Calculated defect formation energy and density of states near the Fermi level of point defects in crystals that contain niobium

For each of 7 point defects in crystals that contain niobium, the defect formation energy and density of states near the Fermi level were calculated with PBE using Quantum ESPRESSO and are given in the table below.

| crystal | crystal structure | defect | defect formation energy (eV) | DOS within 0.4 eV of the Fermi level (states/eV per atom) |
|---|---|---|---|---|
| TaNb2P3 | P-6m2 | P vacancy (next to 6 Nb), cell of 23 atoms | 4.1 | 0.410 |
| Nb2WCN2 | P3m1 | Nb vacancy (next to 3 C and 3 N), cell of 23 atoms | 4.1 | 0.228 |
| Nb2VN3 | P-6m2 | V vacancy, cell of 23 atoms | 4.0 | 0.363 |
| Nb3CN2 | P-6m2 | N interstitial, cell of 25 atoms | 2.4 | 0.240 |
| NbVN2 | Pmma | N vacancy (next to 2 Nb and 4 V), cell of 31 atoms | 2.3 | 0.463 |
| TiNbSi4 | Amm2 | Ti-on-Si antisite (site 3 of 4), cell of 30 atoms | 0.5 | 0.433 |
| NbVC2 | R-3m | V-on-Nb antisite, cell of 28 atoms | 0.3 | 0.486 |

Of all entries, the V-on-Nb antisite in NbVC2 has the highest density of states near the Fermi level (0.486 states/eV per atom). The lowest belongs to the Nb vacancy in Nb2WCN2 (0.228 states/eV per atom). As a rule, the density of states near the Fermi level is lower for the crystals whose defect formation energy is higher. The P vacancy in TaNb2P3 departs from the tendency relative to the N interstitial in Nb3CN2: a higher defect formation energy (4.1 eV against 2.4 eV) with a higher density of states near the Fermi level (0.410 states/eV per atom against 0.240 states/eV per atom). The energies given are for neutral defects. Atoms added or removed are exchanged with the pure elements.